Calculated change in volume per atom, distance to the site's neighbours and substitution energy of point defects in crystals that contain silicon

In the table that follows, each of 8 point defects in crystals that contain silicon is listed with its change in volume per atom, distance to the site's neighbours and substitution energy, as calculated in UPET 0.3.1 with PET-OMAD-S.

```
crystal    crystal structure                                                               defect  change in volume (%)  mean distance to neighbours (Å)  substitution energy (eV)
SiC                     Imm2  N-doped, +2.25% biaxial strain in the (110) plane, cell of 32 atoms                 -0.34                             1.94                      -1.4
ZrFePdSi2              I-4m2                                           Na-doped, cell of 25 atoms                  1.11                             3.05                       2.6
Si4SnC5                 P3m1                                            B-doped, cell of 40 atoms                  1.09                             1.95                       1.7
Si5Ge3                    Pm                                           Al-doped, cell of 32 atoms                  0.87                             2.43                       0.4
Si3Ge                    R3m                                           As-doped, cell of 28 atoms                  0.07                             2.42                       0.3
Si4GeC3                 Amm2                                           Sn-doped, cell of 32 atoms                  1.79                             2.39                       2.2
SiGe3                  P-6m2                                           As-doped, cell of 32 atoms                  0.26                             2.47                       0.4
Si                  I4_1/amd                                           In-doped, cell of 48 atoms                  1.59                             2.75                       0.8
```

Of all the crystals in the table, Sn-doped Si4GeC3 has the largest change in volume per atom, 1.79 %, and N-doped SiC the smallest, -0.34 %. If we order the crystals by substitution energy, the change in volume per atom mostly increases along the list, so a higher substitution energy tends to come with a larger change in volume per atom. One exception is Na-doped ZrFePdSi2 compared with Sn-doped Si4GeC3. Its substitution energy of 2.6 eV exceeds the 2.2 eV of Sn-doped Si4GeC3, while its change in volume per atom of 1.11 % is smaller than the 1.79 % of Sn-doped Si4GeC3.